## Calculated degree of spin polarisation near the Fermi level, Fermi velocity, mean nearest-neighbour distance and net spin moment per atom for crystals of space group P4mm

Below are 10 crystals of space group P4mm. For each, the table gives degree of spin polarisation near the Fermi level, Fermi velocity, mean nearest-neighbour distance and net spin moment per atom as calculated with PBE in VASP.

```
crystal   degree of spin polarisation (%)  mean Fermi velocity (×10⁵ m/s)  mean nearest-neighbour distance (Å)  net moment per atom (μB)
TiCoCuPt                               23                            2.61                                 2.57                     0.068
TiCoNiCu                               19                            2.50                                 2.50                     0.071
CrAlInCu                               26                            4.29                                 2.67                     0.620
CoNi2Cu                                66                            2.59                                 2.48                     0.677
ZrMnInAu                               46                            3.38                                 2.89                     0.718
TiFeCoNi                               60                            1.96                                 2.48                     0.813
TiFeCoPt                               69                            2.11                                 2.52                     0.844
TiCo2Pd                                25                            2.09                                 2.53                     0.861
FeNi2Pt                                63                            2.89                                 2.54                     1.083
MnFeNiPt                               74                            2.27                                 2.56                     1.929
```

The Fermi velocity of CrAlInCu is 4.29 ×10⁵ m/s, the highest here. The Fermi velocity of TiFeCoNi is 1.96 ×10⁵ m/s, the lowest here. Fermi velocity and mean nearest-neighbour distance tend to rise together. Where the Fermi velocity is higher, the mean nearest-neighbour distance is mostly larger.

CoNi2Cu goes against this: its Fermi velocity is higher than that of TiCo2Pd (2.59 ×10⁵ m/s against 2.09 ×10⁵ m/s), yet its mean nearest-neighbour distance is smaller (2.48 Å against 2.53 Å). The mean Fermi velocity is 2.31 ×10⁵ m/s over the 6 crystals that contain cobalt. Over the others it is 3.21 ×10⁵ m/s.